Calculated formation energy and volume per atom of crystals that contain copper

The following table gives calculated values for the formation energy and volume per atom of 7 crystals that contain copper. The calculations were carried out in MACE with MACE-MPA-0. The column of mean atomic masses requires no calculation of this kind, since it is determined by the formula alone.

```
crystal               mean atomic mass (u)  formation energy (eV/atom)  volume per atom (Å³)
MnZn2Cu (P4/mmm)                      62.3                     −0.0365                 13.23
Mg2Cu4SiSn (P-6m2)                    56.2                     −0.0567                 15.52
BaInCuH6 (F-43m)                      35.7                     −0.0998                 13.05
Cu3SbSe4 (I-42m)                      78.5                     −0.1890                 23.61
Cs3Zr3CuAu2N6 (C222)                  80.9                     −0.3382                 21.74
Cr4GaCuS8 (F-43m)                     42.7                     −0.6869                 17.82
TaCuS2 (P6_3mc)                       77.2                     −0.7782                 16.52
```

The table suggests a connection between volume per atom and mean atomic mass. Crystals with a larger volume per atom usually show a higher mean atomic mass as well. Not every crystal fits this picture. For Cr4GaCuS8 the volume per atom is 17.82 Å³, which is larger than the 13.23 Å³ of MnZn2Cu, but for MnZn2Cu the mean atomic mass is 62.3 u, and that of Cr4GaCuS8, 42.7 u, is lower.